**The density, minimum direct gap and lattice parameter a of crystals of space group P4/nmm that contain sulfur**

Calculations with r2SCAN in GPAW 26.7.0 gave the density, minimum direct gap and lattice parameter a of 6 crystals of space group P4/nmm that contain sulfur. The table below shows the results. The mean atomic mass comes from the formula alone, not from the calculations.

```json
[
  {"crystal": "Pb2TeS", "density (g/cm³)": 7.73, "mean atomic mass (u)": 143.51, "minimum direct gap (eV)": 0.5, "a (Å)": 4.44},
  {"crystal": "Pb2SeS", "density (g/cm³)": 7.79, "mean atomic mass (u)": 131.36, "minimum direct gap (eV)": 0.6, "a (Å)": 4.29},
  {"crystal": "NaCuS", "density (g/cm³)": 3.93, "mean atomic mass (u)": 39.53, "minimum direct gap (eV)": 0.8, "a (Å)": 3.89},
  {"crystal": "RbNaS", "density (g/cm³)": 2.80, "mean atomic mass (u)": 46.84, "minimum direct gap (eV)": 3.0, "a (Å)": 4.69},
  {"crystal": "CsNaS", "density (g/cm³)": 3.43, "mean atomic mass (u)": 62.65, "minimum direct gap (eV)": 3.2, "a (Å)": 4.81},
  {"crystal": "KLiS", "density (g/cm³)": 2.01, "mean atomic mass (u)": 26.03, "minimum direct gap (eV)": 3.8, "a (Å)": 4.31}
]
```

Crystals with a larger minimum direct gap mostly have a lower density. The tendency does not hold for Pb2SeS and Pb2TeS. The minimum direct gap of Pb2SeS is larger: 0.6 eV against 0.5 eV. But its density is higher: 7.79 g/cm³ against 7.73 g/cm³. Of the crystals in the table, KLiS has the largest minimum direct gap, at 3.8 eV. Pb2TeS has the smallest, at 0.5 eV.